The table lists the minimum direct gap, surface energy, mean nearest-neighbour distance and ionisation energy of 9 films that contain cadmium. All values were calculated with WC in SIESTA 5.4.2.

```
crystal           crystal structure    film  minimum direct gap (eV)  surface energy (J/m²)  mean nearest-neighbour distance (Å)  ionisation energy (eV)
CdCN2(110)                    I-42d  13.8 Å                     2.77                    0.3                                 1.48                     5.9
CdZnS2(11-20)                   R3m   8.0 Å                     2.20                    0.5                                 2.35                     6.0
ZnCdTeSe(11-20)                 R3m   8.8 Å                     1.65                    0.4                                 2.53                     5.5
Li2ZnCdP2(11-20)                R3m   4.2 Å                     1.60                    0.7                                 2.45                     4.1
CdS(10-10)                   P6_3mc   7.3 Å                     1.43                    0.5                                 2.46                     6.0
CdSb(001)                      Pbca   4.3 Å                     1.34                    0.4                                 2.75                     4.4
CdSe(10-10)                wurtzite  14.9 Å                     1.16                    0.3                                 2.61                     5.7
Cd4PbS5(010)                   C2/m   7.8 Å                     1.09                    0.7                                 2.56                     4.9
CdSn2Te3(10-10)               P-3m1   3.9 Å                     0.32                    0.5                                 2.86                     4.5
```

- A larger minimum direct gap tended to go with a smaller mean nearest-neighbour distance in this table.
- Not every pair followed it. CdSb(001) had a larger minimum direct gap than Cd4PbS5(010) (1.34 eV against 1.09 eV), but a mean nearest-neighbour distance of 2.75 Å, which was larger than the 2.56 Å of Cd4PbS5(010).
- CdCN2(110) came out with the largest minimum direct gap (2.77 eV), while CdSn2Te3(10-10) had the smallest (0.32 eV).